## Computed formation energy and elastic constant C11 for crystals that contain magnesium

The table below holds the formation energy and elastic constant C11 of 10 crystals that contain magnesium, obtained from PET-OMAD-S calculations performed in UPET.

```
crystal,structure,formation energy (eV/atom),C11 (GPa)
YMg,CsCl type,-0.1030,51.55
Mg3Bi2,Pn-3m,-0.1119,59.74
BaMg2Sb2,P-3m1,-0.7798,68.53
MgCdAsCl,P-6m2,-0.6647,71.16
Lu2Mg9Sc,P-3m1,0.0094,72.60
Mg3CdTeS3,P3m1,-1.0411,72.68
Li2Mg3As2Se,P4/mmm,-0.7094,86.19
MgZnAg2,Heusler,-0.1717,94.32
MgRh,CsCl type,-0.3899,180.02
MgGeN2,P3m1,-0.4922,235.35
```

The data give no clear link between the elastic constant C11 and the formation energy.

These results say nothing about the synthesis of the crystals, and several of them exist only as computed structures.